### Crystals that contain ruthenium: Fermi velocity and volume per atom

Values of Fermi velocity and volume per atom are given for 7 crystals that contain ruthenium. All were calculated with r2SCAN in VASP.

\begin{tabular}{lrr}
\hline
crystal & mean Fermi velocity (×10⁵ m/s) & volume per atom (Å³) \\
\hline
Ru2BC (R-3m) & 4.84 & 10.1 \\
RuWC2 (P3m1) & 3.29 & 12.3 \\
IrRu (P-3m1) & 5.38 & 13.9 \\
CuRuWMo (Pmm2) & 4.17 & 14.2 \\
PtRu (P4/mmm) & 4.88 & 14.4 \\
TaAlRu2 (P4/mmm) & 5.01 & 14.6 \\
TiPtRuW (P4mm) & 3.59 & 15.3 \\
\hline
\end{tabular}

Of all entries, TiPtRuW has the largest volume per atom, 15.3 Å³, and Ru2BC the smallest volume per atom, 10.1 Å³. In this set, the Fermi velocity shows no clear dependence on the volume per atom.